For 16 crystals of space group P3m1, the table gives volume per atom and density as calculated with PBE in VASP 6.6.1. The column of mean atomic mass follows from the formula alone.

| crystal | volume per atom (Å³) | mean atomic mass (u) | density (g/cm³) |
|---|---|---|---|
| TaWCO | 12.9 | 98.20 | 12.661 |
| Ta2Nb4C3N3 | 11.0 | 67.63 | 10.233 |
| Nb3Mn8Al | 12.9 | 62.10 | 8.012 |
| Cd3Hg3Te4Se2 | 34.4 | 133.95 | 6.460 |
| Ga2InN3 | 13.2 | 49.38 | 6.226 |
| Mg2CdCu3O6 | 10.3 | 37.30 | 6.007 |
| ZnPb2Te2S | 36.0 | 127.84 | 5.889 |
| Cd4Te3Se | 34.6 | 113.93 | 5.464 |
| GaIn2SbAs2 | 29.9 | 95.16 | 5.276 |
| Ga3InSb2As2 | 28.4 | 89.67 | 5.241 |
| AlIn5Sb4As2 | 33.0 | 103.16 | 5.187 |
| Ti2AlCu | 15.7 | 46.57 | 4.926 |
| Cd8Se3S5 | 27.5 | 81.03 | 4.900 |
| Si3Ge13 | 23.1 | 64.28 | 4.630 |
| CdZnS2 | 23.1 | 60.48 | 4.355 |
| ScGaAs2 | 26.5 | 66.13 | 4.141 |

ZnPb2Te2S shows the largest volume per atom here (36.0 Å³), Mg2CdCu3O6 the smallest (10.3 Å³). Crystals with a larger volume per atom mostly have a higher mean atomic mass as well, though not without exceptions. Against the trend, the mean atomic mass of ScGaAs2 (66.13 u) is lower than that of TaWCO (98.20 u), even though the volume per atom of ScGaAs2 is larger, 26.5 Å³ against 12.9 Å³. For the 3 crystals that contain tellurium, the mean volume per atom comes to 35.0 Å³. The other crystals give a mean of 20.6 Å³.

PBE usually gives volumes slightly larger than measured, and so densities slightly too low.